In this example, 6 aluminium-doped crystals that contain selenium are compared. Their distance to the site's neighbours and gap between filled and empty levels were calculated with PBE+D3(BJ), using the unnamed code.

| crystal | crystal structure | defect | mean distance to neighbours (Å) | gap between filled and empty levels (eV) |
|---|---|---|---|---|
| Ga3InSe2S2 | P3m1 | Al-doped, cell of 32 atoms | 2.3517 | 1.1 |
| Ga8Se7S | Cm | Al-doped, cell of 32 atoms | 2.3979 | 0.9 |
| Sb2TeSeS | P2/m | Al-doped, cell of 40 atoms | 2.7064 | 0.6 |
| Ga3InTe2Se2 | P3m1 | Al-doped, cell of 32 atoms | 2.4686 | 0.4 |
| Ga3InTeSe3 | P3m1 | Al-doped, cell of 32 atoms | 2.4745 | 0.3 |
| GeSnSe2S2 | Pm | Al-doped, cell of 24 atoms | 2.5201 | 0.0 |

A larger distance to the site's neighbours mostly goes with a smaller gap between filled and empty levels in this table, but not in every case. Not all crystals follow the trend, as Al-doped Sb2TeSeS and Al-doped Ga3InTeSe3 show. The distance to the site's neighbours is larger for Al-doped Sb2TeSeS (2.7064 Å versus 2.4745 Å), but the gap between filled and empty levels of Al-doped Sb2TeSeS, 0.6 eV, is larger than that of Al-doped Ga3InTeSe3, 0.3 eV. The largest gap between filled and empty levels in the table is found for Al-doped Ga3InSe2S2 (1.1 eV), and the smallest gap between filled and empty levels for Al-doped GeSnSe2S2 (0.0 eV).